Table of crystals that contain germanium with their band gaps

Below you'll find band gaps for 8 crystals that contain germanium. These are calculated values (HSE06, run in VASP 6.6.1). The crystal structures were relaxed beforehand with a different method, r2SCAN. The mean atomic mass doesn't come out of the calculations at all. It is fixed by the formula.

| crystal | structure | band gap (eV) | mean atomic mass (u) |
|---|---|---|---|
| GeAs2Te2S2 | Cm | 0.345 | 77.40 |
| Si3Ge4Sn | P-43m | 0.801 | 61.69 |
| MgGeSb2 | R-3m | 0.000 | 85.11 |
| Si2GeSn3N8 | Cm | 2.402 | 42.64 |
| Si5Ge6Sn | P3m1 | 0.152 | 57.91 |
| BeAg2GeS4 | I-4 | 2.699 | 53.20 |
| TiSiGe2O8 | Pmmn | 3.463 | 29.10 |
| MgGeP2 | I-42d | 2.127 | 39.72 |

At the top end for band gap is TiSiGe2O8 with 3.463 eV. At the bottom is MgGeSb2 with 0.000 eV. Going up in band gap, the mean atomic mass mostly goes down: a larger band gap tends to come with a lower mean atomic mass. One exception is BeAg2GeS4 compared with MgGeP2: the band gap of BeAg2GeS4 is larger (2.699 eV against 2.127 eV), but its mean atomic mass is higher, at 53.20 u against 39.72 u.